**Calculated maximum shift of a host atom, outward shift of the neighbours and defect formation energy of point defects in crystals that contain antimony**

The table below holds the maximum shift of a host atom, outward shift of the neighbours and defect formation energy of 6 point defects in crystals that contain antimony, obtained from PBE+D3(BJ) calculations performed in CP2K 2026.2.

```
crystal,crystal structure,defect,max. shift of a host atom (Å),mean outward shift of neighbours (Å),defect formation energy (eV)
BiSb3Te4S2,R3m,"S vacancy (next to 3 Sb), cell of 29 atoms",0.120,-0.1,1.717
BiSb3Te5Se,R3m,"Te-on-Sb antisite (site 2 of 3), cell of 30 atoms",0.144,0.0,0.813
GaIn2SbAs2,P3m1,"Sb vacancy, cell of 23 atoms",0.560,-0.3,1.302
Sb2SeSI2,P2_1/m,"Se vacancy, cell of 23 atoms",0.553,-0.2,1.434
LiSbTe2,R-3m,"Li-on-Sb antisite, −1% biaxial strain in the (0001) plane, cell of 28 atoms",0.242,-0.1,-0.726
La4BiSb,I4mm,"Sb vacancy, cell of 29 atoms",0.132,0.0,4.437
```

In most cases, the maximum shift of a host atom is smaller where the outward shift of the neighbours is larger. The trend does not hold for the Te-on-Sb antisite in BiSb3Te5Se and the S vacancy in BiSb3Te4S2. Although the outward shift of the neighbours of the Te-on-Sb antisite in BiSb3Te5Se is larger (0.0 Å versus -0.1 Å), its maximum shift of a host atom, 0.144 Å, is larger than that of the S vacancy in BiSb3Te4S2, 0.120 Å. Averaged over the 3 crystals that contain bismuth, the outward shift of the neighbours is 0.0 Å. The remaining crystals average -0.2 Å.